Values of minimum direct gap, density and volume per atom in crystals that contain tin

For 9 crystals that contain tin I have put together the minimum direct gap, density and volume per atom below. None of these numbers are measured. They come from rVV10 calculations run in the unnamed plane-wave code.

```
crystal      structure  minimum direct gap (eV)  density (g/cm³)  volume per atom (Å³)
BaSrZrSnO6       F-43m                     3.90              6.0                 14.60
FeSn2C6N6          P-3                     3.27              3.2                 15.79
SnPb3O4           I4mm                     1.74              8.2                 20.25
Ge3SnI8           R-3m                     1.68              4.9                 38.04
PtSn3S8          P-3m1                     1.24              5.0                 22.40
CdSnO2          Cmc2_1                     1.21              6.9                 15.86
Sn2SeS          Pmn2_1                     0.97              5.3                 27.45
Pt2Sn2Se5S3         Pm                     0.93              6.6                 23.56
GeSnSb4Te8        C2/m                     0.15              6.1                 33.31
```

The volume per atom is largest for Ge3SnI8 (38.04 Å³) and smallest for BaSrZrSnO6 (14.60 Å³). On the whole, the volume per atom goes down as the minimum direct gap goes up: where the minimum direct gap is larger, the volume per atom is mostly smaller. The tendency does not hold for Ge3SnI8 and Pt2Sn2Se5S3. Although Ge3SnI8 has a larger minimum direct gap (1.68 eV against 0.93 eV), its volume per atom (38.04 Å³) is larger than that of Pt2Sn2Se5S3 (23.56 Å³). Among the 3 crystals that contain oxygen, the volume per atom averages 16.90 Å³, while the other crystals average 26.76 Å³.